Films with (010) faces and their calculated mean nearest-neighbour distance and work function

For this numerical experiment the mean nearest-neighbour distance and work function of 10 films with (010) faces were calculated with PBE, using SIESTA 5.4.2, and the results are collected in the following table.

```
crystal	crystal structure	film	mean nearest-neighbour distance (Å)	work function (eV)
LiTaO3(010)	Cmcm	11.3 Å	1.890	5.2
Ni2Pd2PtSi2Ge(010)	–	12 Å, Pt at the surface	2.385	4.7
NiPdSi2(010)	–	11 Å, Si at the surface	2.354	4.6
NiPtSiGe(010)	P2_1/m	3.6 Å	2.315	4.5
TiPtSi2(010)	–	13 Å, Pt at the surface	2.499	4.5
TiIrSi2(010)	P2_1/m	6.0 Å	2.435	4.5
NiPtSi2(010)	–	12 Å, Pt at the surface	2.347	4.5
Ni2Pd2Si2GeSn(010)	–	12 Å, Sn at the surface	2.423	4.2
TaAl(010)	Cmmm	14.8 Å	2.800	3.8
Li2Au3Sn(010)	C2/m	6.3 Å	2.781	3.7
```

The calculated mean nearest-neighbour distance reaches its largest value for TaAl(010), namely 2.800 Å, and its smallest for LiTaO3(010), namely 1.890 Å. A general tendency emerges from the data, in that a smaller mean nearest-neighbour distance is usually found in crystals with a larger work function. Not all crystals follow the trend, as Ni2Pd2PtSi2Ge(010) and NiPtSiGe(010) show. The work function is larger for Ni2Pd2PtSi2Ge(010) (4.7 eV versus 4.5 eV), but the mean nearest-neighbour distance of Ni2Pd2PtSi2Ge(010), 2.385 Å, is larger than that of NiPtSiGe(010), 2.315 Å. The same kind of deviation also occurs for TiPtSi2(010) relative to Ni2Pd2Si2GeSn(010), where a larger work function (4.5 eV versus 4.2 eV) is accompanied by a mean nearest-neighbour distance that is larger (2.499 Å versus 2.423 Å).